Calculated density and volume per atom of crystals of space group C2/c

The density and volume per atom of 9 crystals of space group C2/c were obtained from PBE calculations run in the unnamed code, and the results are tabulated here. Unlike the other columns, the mean atomic mass followed directly from the chemical formula.

```
crystal  density (g/cm³)  mean atomic mass (u)  volume per atom (Å³)
Na                 1.005                  23.0                  38.0
AlRu               7.841                  64.0                  13.6
CdS2               4.142                  58.8                  23.6
Ge                 5.011                  72.6                  24.1
Sn                 6.843                 118.7                  28.8
Ba                 3.622                 137.3                  63.0
Sr                 2.660                  87.6                  54.7
Sb                 6.590                 121.8                  30.7
Se                 4.491                  79.0                  29.2
```

Of the crystals in the table, Ba had the largest volume per atom, at 63.0 Å³, and AlRu the smallest, at 13.6 Å³. Crystals with a larger volume per atom mostly had a lower density. Sb and CdS2 went against this. With a volume per atom of 30.7 Å³, Sb exceeded CdS2, at 23.6 Å³, yet the density of Sb was 6.590 g/cm³ and thus higher than the 4.142 g/cm³ of CdS2. The atoms of Sb took up more room than those of CdS2, yet Sb was the denser crystal. The reason was its higher mean atomic mass, 121.8 u compared with 58.8 u. The values for Ba and Na did not follow the tendency either. The volume per atom was 63.0 Å³ for Ba and 38.0 Å³ for Na, so it was larger for Ba, and yet the density of Ba, at 3.622 g/cm³, was higher than the 1.005 g/cm³ of Na. Although Ba had the larger volume per atom, it was the denser of the two, because its atoms were heavier on average (137.3 u against 23.0 u for Na).